The table lists minimum direct gap and ionisation energy for 12 films that contain aluminium. All values were calculated with revPBE+D3(BJ) in CP2K 2026.2. Geometries come from a prior relaxation with PBEsol.

| crystal | crystal structure | film | minimum direct gap (eV) | ionisation energy (eV) |
|---|---|---|---|---|
| Al2O3(100) | C2/m | 11.5 Å | 4.648 | 6.96 |
| AlP(110) | zinc blende | 3.9 Å | 2.478 | 6.12 |
| La2AlGaO6(100) | I4/m | 5.4 Å | 3.588 | 5.63 |
| AlIn2Cu3O6(100) | C2/m | 14.1 Å | 0.241 | 5.61 |
| Al5SbAs4(11-20) | R3m | 4.1 Å | 1.957 | 5.58 |
| GaAlP2(010) | Pmc2_1 | 6.7 Å | 1.853 | 5.49 |
| AlGa2In2P5(11-20) | R3m | 6.0 Å | 0.715 | 5.33 |
| AlIn4Sb2P3(010) | Cm | 4.3 Å | 1.587 | 5.19 |
| AlGaBP3(010) | Imm2 | 3.6 Å | 1.545 | 5.19 |
| GaAlAs2(11-20) | R3m | 6.0 Å | 0.465 | 5.11 |
| AlCuTe2(11-20) | P3m1 | 6.4 Å | 0.349 | 5.03 |
| Al2Ga2InAs5(100) | I-4m2 | 4.1 Å | 1.452 | 4.97 |

Al2O3(100) and Al2Ga2InAs5(100) mark the two ends of the range in ionisation energy, with 6.96 eV and 4.97 eV. Crystals with a larger minimum direct gap mostly have a higher ionisation energy as well. Compare AlIn4Sb2P3(010) with AlIn2Cu3O6(100). AlIn4Sb2P3(010) has the larger minimum direct gap, 1.587 eV against 0.241 eV, and still its ionisation energy of 5.19 eV is lower than the 5.61 eV of AlIn2Cu3O6(100). The mean ionisation energy is 6.07 eV among the 3 crystals that contain oxygen and 5.33 eV among the others.